# Films that contain phosphorus: minimum direct gap and ionisation energy

For 9 films that contain phosphorus, the minimum direct gap and ionisation energy were calculated with optB86b-vdW, using VASP 6.6.1, and are given below. The geometries used here came from an earlier relaxation with r2SCAN.

```
crystal	crystal structure	film	minimum direct gap (eV)	ionisation energy (eV)
BaZn2P2(100)	I4/mmm	7.9 Å	0.37	3.96
InB3Sb2P2(11-20)	R3m	9.3 Å	0.60	4.90
In3SbAsP(010)	Cm	8.9 Å	0.89	4.99
Al2BAsP2(100)	I-4m2	7.3 Å	0.83	5.04
HgP4(010)	P2_1/c	15.6 Å	0.53	5.09
AlGaPN(11-20)	P3m1	7.0 Å	1.20	5.40
AlInP2(100)	P-4m2	18.0 Å	1.48	5.43
Na3PN2O6(010)	Imm2	15.7 Å	2.41	5.45
InBP2(11-20)	R3m	3.6 Å	1.21	5.47
```

No crystal in the table had a minimum direct gap above that of Na3PN2O6(010), which was 2.41 eV, or below that of BaZn2P2(100), which was 0.37 eV. In most cases, a larger minimum direct gap went with a higher ionisation energy. One counterexample was In3SbAsP(010), whose minimum direct gap of 0.89 eV was larger than that of HgP4(010), at 0.53 eV. Its ionisation energy, 4.99 eV, was nevertheless lower than the 5.09 eV found for HgP4(010).